# Calculated lattice parameter a and density of crystals of space group R3m that contain tellurium

Calculations with SevenNet-0+D3(BJ) in SevenNet 0.13.0 give the lattice parameter a and density of the 6 crystals of space group R3m that contain tellurium listed in the table below. One column stands apart: the mean atomic mass is fixed by the formula and is not a result of the calculations.

| crystal | a (Å) | mean atomic mass (u) | density (g/cm³) |
|---|---|---|---|
| Al4TeSeS2 | 3.69 | 47.33 | 3.28 |
| Ga4TeSeS2 | 3.74 | 68.70 | 4.75 |
| In4TeSeS2 | 4.00 | 91.25 | 5.30 |
| Zn3BeTe4 | 4.21 | 89.44 | 5.60 |
| Zn5Hg2Te6S | 4.30 | 108.98 | 6.32 |
| WTeSe | 3.39 | 130.14 | 9.61 |

- The density tends to follow the mean atomic mass. Crystals whose mean atomic mass is higher mostly show a higher density, though not in every case.
- In4TeSeS2 is an exception: its mean atomic mass is higher than that of Zn3BeTe4 (91.25 u against 89.44 u), yet its density is lower, 5.30 g/cm³ against 5.60 g/cm³.
- The lower density of In4TeSeS2 compared with Zn3BeTe4 comes from the space its atoms occupy. The volume per atom is 28.6 Å³ for In4TeSeS2 and 26.5 Å³ for Zn3BeTe4, and this outweighs the heavier atoms of In4TeSeS2, since density is mean atomic mass over volume per atom.